## Calculated substitution energy and change in volume per atom for point defects in crystals that contain gold

Listed below are 9 point defects in crystals that contain gold with their substitution energy and change in volume per atom. All values were calculated with MACE-MPA-0 in MACE.

```
crystal      crystal structure                      defect  substitution energy (eV)  change in volume (%)
In2Au             antifluorite  Pt-doped, cell of 24 atoms                     −0.79                −1.468
KAuC2N2                    R-3  Sr-doped, cell of 36 atoms                     −2.14                −0.952
BaAu5                   P6/mmm  La-doped, cell of 36 atoms                      0.03                −0.925
La2AgAuSb4               P-4m2  Cu-doped, cell of 32 atoms                      0.18                −0.710
Cu5Au2Pd                P4/mmm  Ag-doped, cell of 32 atoms                      0.35                −0.064
La2AuPt3Si4                 C2  Ge-doped, cell of 30 atoms                      0.30                 0.541
Cs4Au7Sn2                 R-3m  Bi-doped, cell of 26 atoms                      0.19                 1.307
In2Ag9Au                P4/mmm  Pb-doped, cell of 24 atoms                      0.55                 1.536
Ga2Au             antifluorite  Hg-doped, cell of 24 atoms                      0.63                 1.825
```

Where the substitution energy is higher, the change in volume per atom is mostly larger too. This does not hold for Ag-doped Cu5Au2Pd and Bi-doped Cs4Au7Sn2. The substitution energy of Ag-doped Cu5Au2Pd is higher (0.35 eV against 0.19 eV), but its change in volume per atom is smaller, at −0.064 % against 1.307 %. Of all crystals listed, Hg-doped Ga2Au has the highest substitution energy, at 0.63 eV, and Sr-doped KAuC2N2 the lowest, at −2.14 eV.

All defects are neutral, and the energies given are for atoms exchanged with the pure elements.